### Calculated lattice parameter a and formation energy of crystals of space group Pmm2 that contain molybdenum

Here we report calculated lattice parameter a and formation energy for 7 crystals of space group Pmm2 that contain molybdenum. All values come from PBE calculations run in SIESTA.

```
crystal      a (Å)  formation energy (eV/atom)
Nb2V3Mo3      3.15                       -0.05
Ti2V3Mo3      3.11                       -0.06
Ta2V3Mo3      3.15                       -0.06
V3Al2Mo3      3.20                       -0.12
Ti3MoSi2Ge2   3.05                       -0.38
Ti2Mo2CN3     3.03                       -1.02
HfMoN2        2.89                       -1.22
```

The lattice parameter a and the formation energy largely go together in this set: a larger lattice parameter a usually comes with a higher formation energy. V3Al2Mo3 and Nb2V3Mo3 run against this pattern. V3Al2Mo3 has the larger lattice parameter a (3.20 Å vs. 3.15 Å), and still its formation energy, -0.12 eV/atom, is lower than the -0.05 eV/atom found for Nb2V3Mo3. Of all the entries, V3Al2Mo3 reaches the largest lattice parameter a (3.20 Å), while HfMoN2 has the smallest lattice parameter a (2.89 Å). The mean lattice parameter a is 3.15 Å among the 4 entries that contain vanadium and 2.99 Å among those that do not.